## Crystals that contain oxygen: volume per atom, elastic constant C13 and elastic constant C12

Here we collect the volume per atom, elastic constant C13 and elastic constant C12 of 7 crystals that contain oxygen. Every value was calculated with rigid-ion Morse, using LAMMPS.

| crystal | structure | volume per atom (Å³) | C13 (GPa) | C12 (GPa) |
|---|---|---|---|---|
| SrCaTiSnO6 | P4mm | 12.5 | 102 | 101.2 |
| GeO2 | P4_2/mnm | 9.4 | 184 | 183.9 |
| ZnCoO2 | P3m1 | 11.8 | 108 | 123.3 |
| Al2O3 | R-3c | 8.3 | 150 | 197.2 |
| Sr3MgO4 | P4/mmm | 15.5 | 36 | 70.9 |
| Mg3ZnSi2O8 | P-3m1 | 10.7 | 67 | 88.1 |
| Mg4SiGeSn2O12 | R3 | 10.2 | 132 | 136.1 |

The elastic constant C12 and the elastic constant C13 mostly go up together in this table: a higher elastic constant C12 usually comes with a higher elastic constant C13. Not every crystal fits, though. Al2O3 has a higher elastic constant C12 than GeO2 (197.2 GPa against 183.9 GPa), yet a lower elastic constant C13 (150 GPa against 184 GPa). On average, the elastic constant C12 is 98.4 GPa for the 3 crystals that contain magnesium and 151.4 GPa for the rest. The elastic constant C12 ranges from 70.9 GPa for Sr3MgO4 up to 197.2 GPa for Al2O3.